**Calculated formation energy, density and density of states near the Fermi level of crystals that contain tin**

The table lists the formation energy, density and density of states near the Fermi level of 10 crystals that contain tin, calculated with PBEsol in GPAW. Unlike the other columns, the mean atomic mass was derived from the chemical formula rather than from the calculations.

```
crystal,structure,mean atomic mass (u),formation energy (eV/atom),density (g/cm³),DOS within 0.2 eV of the Fermi level (states/eV per atom)
TaSiSnC,Pmn2_1,84.94,0.255,9.18,0.46
LiMgPdSn,F-43m,64.09,-0.613,6.40,0.27
Ni2AgSn,Pmm2,85.99,-0.023,10.01,0.60
MnCu2Sn,Ama2,75.19,0.096,8.95,0.68
Y2CdPdSn4,P4/mmm,108.94,-0.598,8.06,0.46
AuSn2,I4/mmm,144.80,-0.101,10.51,0.34
Zr6SiSnB,P-6,78.33,-0.608,6.80,0.72
Cd5Sn,R32,113.46,0.060,8.53,0.40
Cd2AgSn,F-43m,112.85,0.113,8.79,0.50
Cu2SnO4,I-42m,44.26,-0.792,5.99,0.33
```

Crystals with a higher formation energy generally had a higher density, although the trend was not strict. Compared with AuSn2, Cd2AgSn had a higher formation energy (0.113 eV/atom against -0.101 eV/atom) but a lower density (8.79 g/cm³ against 10.51 g/cm³), contrary to the trend. Of the crystals in the table, AuSn2 had the highest density (10.51 g/cm³) and Cu2SnO4 the lowest density (5.99 g/cm³).